Calculated surface energy and mean nearest-neighbour distance of films with (11-20) faces

The table below lists the surface energy and mean nearest-neighbour distance of 11 films with (11-20) faces, calculated with PET-MAD-S 1.6 in UPET.

| crystal | crystal structure | film | surface energy (J/m²) | mean nearest-neighbour distance (Å) |
|---|---|---|---|---|
| Al2CuSiN4(11-20) | P-6m2 | 7.9 Å | 1.70 | 1.810 |
| ZnGeN2(11-20) | P3m1 | 9.6 Å | 1.29 | 1.844 |
| Ga2CS(11-20) | R3m | 7.0 Å | 1.11 | 2.016 |
| Ta2CN(11-20) | P3m1 | 8.1 Å | 1.88 | 2.025 |
| Cd2SeS(11-20) | R3m | 8.6 Å | 0.39 | 2.519 |
| AlCu(11-20) | R-3m | 8.3 Å | 1.39 | 2.526 |
| Al3CuAg(11-20) | P3m1 | 8.4 Å | 1.01 | 2.530 |
| GeSnTeS(11-20) | R3m | 4.2 Å | 0.21 | 2.588 |
| GeSn2Te2Se(11-20) | P3m1 | 8.5 Å | 0.23 | 2.790 |
| GaInTe2(11-20) | R-3m | 4.3 Å | 0.15 | 2.858 |
| SnPb4Te5(11-20) | R-3m | 4.5 Å | 0.22 | 3.007 |

Where surface energy is higher, mean nearest-neighbour distance is usually smaller. Compare Ta2CN(11-20) with ZnGeN2(11-20). The surface energy of Ta2CN(11-20) is higher (1.88 J/m² against 1.29 J/m²), yet its mean nearest-neighbour distance (2.025 Å) is larger than that of ZnGeN2(11-20) (1.844 Å). Likewise, AlCu(11-20) shows a higher surface energy than Ga2CS(11-20) (1.39 J/m² vs. 1.11 J/m²), while its mean nearest-neighbour distance is larger (2.526 Å vs. 2.016 Å). Of all entries, Ta2CN(11-20) has the highest surface energy at 1.88 J/m², while GaInTe2(11-20) has the lowest at 0.15 J/m². Mean surface energy: 0.20 J/m² for the 4 crystals that contain tellurium, 1.25 J/m² for all others.